### Calculated formation energy and Drude plasma energy of crystals of space group P4/mmm

Using the unnamed code with r2SCAN, the formation energy and Drude plasma energy were calculated for each of 11 crystals of space group P4/mmm, and the table records the results.

\begin{tabular}{lrr}
\hline
crystal & formation energy (eV/atom) & Drude plasma energy (eV) \\
\hline
In2Cu & 0.04 & 8.4 \\
NbVMo2 & -0.09 & 8.0 \\
Cu2RuMo & 0.29 & 6.0 \\
Al3NiRu2 & -0.73 & 5.5 \\
TiVC2 & -0.80 & 5.2 \\
Ti2AlRu3 & -0.85 & 5.0 \\
MgTiPt2 & -0.98 & 4.9 \\
Ti2CuMo & -0.14 & 4.8 \\
TiAl3Ni2 & -0.61 & 4.5 \\
VWGe4 & 0.01 & 3.6 \\
WMoGe4 & 0.01 & 2.4 \\
\hline
\end{tabular}

Of all entries, In2Cu had the highest Drude plasma energy (8.4 eV) and WMoGe4 the lowest Drude plasma energy (2.4 eV). Comparing the columns for formation energy and Drude plasma energy revealed no clear tendency in either direction.